Table of minimum direct gaps for crystals that contain bismuth

For 12 crystals that contain bismuth, the minimum direct gaps were calculated with HSEsol using VASP, and the results are collected in the table below. All structures were first relaxed with PBE+D3(BJ) and then used unchanged in the calculations. The calculations do not produce the mean atomic mass, which is determined by the formula of each crystal.

| crystal | minimum direct gap (eV) | mean atomic mass (u) |
|---|---|---|
| Bi3SbTe6 (Cm) | 0.4 | 151.4 |
| Bi3SbTe6 (Pm) | 0.4 | 151.4 |
| Bi4Te3Se3 (P2/m) | 0.5 | 145.6 |
| BiSbTe3 (Cm) | 0.4 | 142.7 |
| Bi2Te2S (R-3m) | 0.4 | 141.0 |
| Bi2Te2O (P4/nmm) | 1.2 | 137.8 |
| Bi2Se3 (R-3m) | 0.5 | 131.0 |
| BiSbSe2I2 (P2_1/m) | 1.9 | 123.7 |
| Bi2S3 (R-3m) | 1.0 | 102.8 |
| CuBiAsCl (P3m1) | 1.5 | 95.7 |
| AlBiS3 (P3m1) | 2.3 | 66.4 |
| NaBiCl4 (C2/m) | 3.6 | 62.3 |

Sorting the table by mean atomic mass shows the minimum direct gap generally decreasing, with some exceptions. Bi4Te3Se3 and Bi2Te2S go against this tendency. Bi4Te3Se3 has the higher mean atomic mass (145.6 u against 141.0 u), yet its minimum direct gap is larger (0.5 eV against 0.4 eV). For the 6 entries that contain tellurium, the mean minimum direct gap comes to 0.6 eV. For all other entries it is 1.8 eV.